# Calculated mean nearest-neighbour distance and layer spacing of sheets that contain selenium

In what follows, 17 sheets that contain selenium are compared by their mean nearest-neighbour distance and layer spacing, all calculated with PET-MAD-S 1.6+D3(BJ) in UPET 0.3.1.

| crystal | form | mean nearest-neighbour distance (Å) | layer spacing (Å) |
|---|---|---|---|
| BiSbTe2Se | 3 layers | 2.9749 | 10.1411 |
| SnSe2 | parallel, Se over a deeper Se | 2.7114 | 6.1858 |
| ZrSn3Se8 | 2 layers | 2.7055 | 6.1836 |
| ZrSe2 | 4 layers | 2.6890 | 6.1233 |
| HfSe2 | 4 layers | 2.6637 | 6.2139 |
| Sn2Se3S | 2 layers | 2.6493 | 6.1305 |
| ZrSeS | turned 180°, Se over S | 2.6075 | 6.5387 |
| ZrHf3Se4S4 | 2 layers | 2.5835 | 6.0588 |
| ZrHfSeS3 | 2 layers | 2.5663 | 5.9203 |
| MoSe2 | 2 layers | 2.5254 | 6.5497 |
| Ge2SnSe3S3 | 3 layers | 2.4977 | 6.0133 |
| GaInSeS | 4 layers | 2.4957 | 8.0569 |
| GeSeS | 4 layers | 2.4678 | 5.9865 |
| Mo2Se3S | 3 layers | 2.4640 | 6.5051 |
| WSeS | 4 layers | 2.4502 | 6.3506 |
| AlAuSe2 | 4 layers | 2.4198 | 5.6736 |
| AgBiP2Se6 | 2 layers | 2.3335 | 6.7186 |

No clear connection between the mean nearest-neighbour distance and the layer spacing appears in these data. Ge2SnSe3S3 and GaInSeS have nearly the same mean nearest-neighbour distance (2.4977 Å and 2.4957 Å) but clearly different layer spacings (6.0133 Å and 8.0569 Å). With 2.9749 Å, BiSbTe2Se has the largest mean nearest-neighbour distance in the table, and AgBiP2Se6 has the smallest, at 2.3335 Å.